Calculated with SevenNet-0 in SevenNet 0.13.0, the bulk modulus, lattice parameter b and lattice parameter a of 6 crystals of space group F222 that contain silicon are collected in the table below. Whether every one of these crystals can actually be made is not something these calculations can show. Some of them exist only on paper.

| crystal | bulk modulus (GPa) | b (Å) | a (Å) |
|---|---|---|---|
| TiVSi4 | 168 | 8.0436 | 4.6719 |
| TiNbSi4 | 152 | 8.3285 | 4.7695 |
| TiWSi2Ge2 | 168 | 8.3539 | 4.8226 |
| TiMoSi2Ge2 | 159 | 8.5040 | 4.8532 |
| Hf3Co4Ni2Si6 | 175 | 9.5598 | 5.3142 |
| HfCoNiSi2 | 176 | 9.5961 | 5.3167 |

Every crystal takes the same place in the ranking by lattice parameter a as in the ranking by lattice parameter b. The largest lattice parameter a in the table belongs to HfCoNiSi2 (5.3167 Å), the smallest to TiVSi4 (4.6719 Å).